Calculated transverse speed of sound, maximum zone-centre phonon frequency without LO shift and bulk modulus for 18 crystals that contain antimony follow. Method: PBE, program: VASP 6.6.1.

```json
[
  {"crystal": "NaMgSb", "structure": "P4/nmm", "transverse speed of sound (km/s)": 2.157, "max. phonon at Γ, no LO shift (cm⁻¹)": 274, "bulk modulus (GPa)": 27},
  {"crystal": "Ca3SbAs", "structure": "Pmm2", "transverse speed of sound (km/s)": 1.888, "max. phonon at Γ, no LO shift (cm⁻¹)": 233, "bulk modulus (GPa)": 28},
  {"crystal": "AlGaIn2Sb4", "structure": "Pmm2", "transverse speed of sound (km/s)": 2.119, "max. phonon at Γ, no LO shift (cm⁻¹)": 283, "bulk modulus (GPa)": 41},
  {"crystal": "InAlSb2", "structure": "P3m1", "transverse speed of sound (km/s)": 2.189, "max. phonon at Γ, no LO shift (cm⁻¹)": 296, "bulk modulus (GPa)": 42},
  {"crystal": "Sr6BiSbN2", "structure": "Fm-3m", "transverse speed of sound (km/s)": 2.703, "max. phonon at Γ, no LO shift (cm⁻¹)": 367, "bulk modulus (GPa)": 45},
  {"crystal": "In2SbP", "structure": "P3m1", "transverse speed of sound (km/s)": 2.088, "max. phonon at Γ, no LO shift (cm⁻¹)": 279, "bulk modulus (GPa)": 45},
  {"crystal": "GaAlSb2", "structure": "P3m1", "transverse speed of sound (km/s)": 2.401, "max. phonon at Γ, no LO shift (cm⁻¹)": 306, "bulk modulus (GPa)": 47},
  {"crystal": "La4BiSb", "structure": "I4mm", "transverse speed of sound (km/s)": 1.948, "max. phonon at Γ, no LO shift (cm⁻¹)": 124, "bulk modulus (GPa)": 49},
  {"crystal": "Al2Ga2Sb3As", "structure": "R3m", "transverse speed of sound (km/s)": 2.575, "max. phonon at Γ, no LO shift (cm⁻¹)": 342, "bulk modulus (GPa)": 50},
  {"crystal": "GaInSbP", "structure": "Pmm2", "transverse speed of sound (km/s)": 2.401, "max. phonon at Γ, no LO shift (cm⁻¹)": 288, "bulk modulus (GPa)": 50},
  {"crystal": "Al2GaSbAs2", "structure": "P3m1", "transverse speed of sound (km/s)": 2.818, "max. phonon at Γ, no LO shift (cm⁻¹)": 353, "bulk modulus (GPa)": 57},
  {"crystal": "Al3SbAs2", "structure": "Imm2", "transverse speed of sound (km/s)": 3.050, "max. phonon at Γ, no LO shift (cm⁻¹)": 341, "bulk modulus (GPa)": 60},
  {"crystal": "Ga4SbAsP2", "structure": "Cm", "transverse speed of sound (km/s)": 2.945, "max. phonon at Γ, no LO shift (cm⁻¹)": 348, "bulk modulus (GPa)": 62},
  {"crystal": "Ga4SbAsP2", "structure": "Pmm2", "transverse speed of sound (km/s)": 2.953, "max. phonon at Γ, no LO shift (cm⁻¹)": 323, "bulk modulus (GPa)": 63},
  {"crystal": "Nb2MnCoSb2", "structure": "R3m", "transverse speed of sound (km/s)": 3.023, "max. phonon at Γ, no LO shift (cm⁻¹)": 302, "bulk modulus (GPa)": 160},
  {"crystal": "K2NbSbO6", "structure": "Fm-3m", "transverse speed of sound (km/s)": 4.773, "max. phonon at Γ, no LO shift (cm⁻¹)": 815, "bulk modulus (GPa)": 163},
  {"crystal": "Ni3Sb", "structure": "Cu3Au type", "transverse speed of sound (km/s)": 2.558, "max. phonon at Γ, no LO shift (cm⁻¹)": 237, "bulk modulus (GPa)": 166},
  {"crystal": "KNaNbSbO6", "structure": "F-43m", "transverse speed of sound (km/s)": 4.750, "max. phonon at Γ, no LO shift (cm⁻¹)": 850, "bulk modulus (GPa)": 167}
]
```

KNaNbSbO6 has the highest maximum zone-centre phonon frequency without LO shift, 850 cm⁻¹. La4BiSb has the lowest, 124 cm⁻¹. As a rule, the maximum zone-centre phonon frequency without LO shift is higher in crystals whose transverse speed of sound is higher. Al3SbAs2 and Sr6BiSbN2 go against this tendency. Al3SbAs2 has the higher transverse speed of sound (3.050 km/s against 2.703 km/s), yet its maximum zone-centre phonon frequency without LO shift is lower: 341 cm⁻¹ against 367 cm⁻¹. For the 3 crystals that contain niobium, the mean maximum zone-centre phonon frequency without LO shift comes to 656 cm⁻¹. The other crystals give 293 cm⁻¹.